**Table: band gap, density and formation energy of crystals of space group Cmcm that contain oxygen**

For 12 crystals of space group Cmcm that contain oxygen, we calculated the band gap, density and formation energy with LDA, using VASP. The results are collected in the following table.

```
crystal  band gap (eV)  density (g/cm³)  formation energy (eV/atom)
MnBiO4           0.000            8.115                       -1.64
LiTa2O5          0.000            6.958                       -2.76
SrRuO3           0.000            6.799                       -2.19
BaSr2O3          2.626            5.828                       -2.99
CaCo2O4          0.000            5.807                       -1.92
MgSn2O5          2.050            5.555                       -2.27
LiNb2O5          0.000            4.685                       -2.92
VMnO4            0.000            4.476                       -2.31
MgTi2O5          2.756            3.771                       -3.41
VAlO4            3.124            3.745                       -2.98
CaTi2O5          2.726            3.152                       -3.40
Li4SiO4          5.602            2.551                       -2.68
```

On the whole, a higher density tends to come with a smaller band gap. An exception: BaSr2O3 has a density of 5.828 g/cm³ and VMnO4 one of 4.476 g/cm³, so the density of BaSr2O3 is higher. Even so, the band gap of BaSr2O3 (2.626 eV) is larger than that of VMnO4 (0.000 eV).